**Computed values for indium-doped crystals: distance to the site's neighbours, change in volume per atom and substitution energy**

The table lists the distance to the site's neighbours, change in volume per atom and substitution energy of 8 indium-doped crystals. The values were calculated with LDA in VASP.

| crystal | crystal structure | defect | mean distance to neighbours (Å) | change in volume (%) | substitution energy (eV) |
|---|---|---|---|---|---|
| Ge2SnTe2Se | P3m1 | In-doped, cell of 24 atoms | 3.033 | 0.2 | −0.2 |
| MgGa2O4 | spinel | In-doped, cell of 28 atoms | 2.077 | 3.7 | 4.5 |
| PbO2 | Pbcn | In-doped, cell of 24 atoms | 2.156 | 0.0 | 0.2 |
| ZnCdSeS | P3m1 | In-doped, cell of 36 atoms | 2.570 | 1.1 | 1.0 |
| SiC | zinc blende | In-doped, cell of 54 atoms | 2.106 | 1.8 | 4.5 |
| Sn2TeSe | R-3m | In-doped, cell of 28 atoms | 3.026 | −0.5 | 0.2 |
| Mg5Te3Se2 | R-3m | In-doped, cell of 30 atoms | 2.925 | 1.4 | 1.7 |
| GaAlP2 | Cm | In-doped, cell of 32 atoms | 2.486 | 1.5 | 0.5 |

The mean substitution energy is 0.7 eV for the 4 crystals that contain selenium. It is 2.4 eV for the rest. Crystals with a higher substitution energy mostly have a larger change in volume per atom as well. In-doped Sn2TeSe and In-doped Ge2SnTe2Se are an exception. In-doped Sn2TeSe has the higher substitution energy (0.2 eV against −0.2 eV). Yet its change in volume per atom is smaller, at −0.5 % against 0.2 %.

Each defect is neutral. Its energy is given for atoms exchanged with the pure elements.